**Crystals that contain lanthanum compared by band gap and effective hole mass**

The rows hold 6 crystals that contain lanthanum. Their band gap and effective hole mass are calculated values, obtained with PW91 in SIESTA. The structures were relaxed beforehand with PBE. The mean atomic mass is not a calculated result. It follows from the formula.

\begin{tabular}{lrrr}
\hline
crystal & mean atomic mass (u) & band gap (eV) & hole mass (mₑ) \\
\hline
LaCuSO (P4/nmm) & 63 & 1.78 & 0.805 \\
LaLu2BiO6 (Pm) & 79 & 3.07 & 1.769 \\
LaYSc2O6 (P-6m2) & 41 & 3.17 & 2.034 \\
LaYSc2O6 (P-3m1) & 41 & 3.22 & 1.614 \\
LaScGaN3 (P3m1) & 49 & 0.69 & 0.873 \\
LaScO3 (P6\_3/mmc) & 46 & 3.25 & 1.944 \\
\hline
\end{tabular}

The band gap ranges from 0.69 eV for LaScGaN3 to 3.25 eV for LaScO3. Sort the rows by effective hole mass, and the band gap mostly rises along with it. Exceptions exist. Take LaLu2BiO6: its effective hole mass, 1.769 mₑ, is larger than that of LaYSc2O6 (P-3m1), 1.614 mₑ. Yet its band gap, 3.07 eV, is smaller than that of LaYSc2O6 (P-3m1), 3.22 eV. Measured band gaps are usually larger than those from PW91.